The table lists the net spin moments per atom of 12 crystals that contain yttrium, calculated with HSE06 in the unnamed plane-wave code. The crystal structures had been relaxed with PBEsol before these calculations. The column for mean atomic mass follows from the formula of each crystal and does not depend on the calculations.

```
crystal           net moment per atom (μB)  mean atomic mass (u)
KYCrO3 (Imm2)                          0.7                    38
Y2MnFeO6 (P-6m2)                       0.9                    38
Y2MnNiO6 (P-6m2)                       0.5                    39
Y2MnCoO6 (P-6m2)                       0.6                    39
Y2CoNiO6 (P-6m2)                       0.3                    39
KYCoO3 (Imm2)                          0.2                    39
GdY3Sc4O12 (Pm)                        0.3                    40
LaYMn2O6 (P-3m1)                       0.8                    43
LaYCo2O6 (P-3m1)                       0.4                    44
GdLu4Y3O12 (Pm)                        0.3                    66
Na2CeYSe4 (C2/m)                       0.1                    74
CeYAg2Se4 (C2/m)                       0.1                    95
```

As a tendency, the net spin moment per atom decreases as the mean atomic mass increases, so crystals with a higher mean atomic mass mostly show a smaller net spin moment per atom. LaYCo2O6 goes against this tendency: its mean atomic mass is higher than that of KYCoO3 (44 u against 39 u), yet its net spin moment per atom is larger (0.4 μB against 0.2 μB). The 4 crystals that contain manganese have a mean net spin moment per atom of 0.7 μB, while the others have one of 0.3 μB.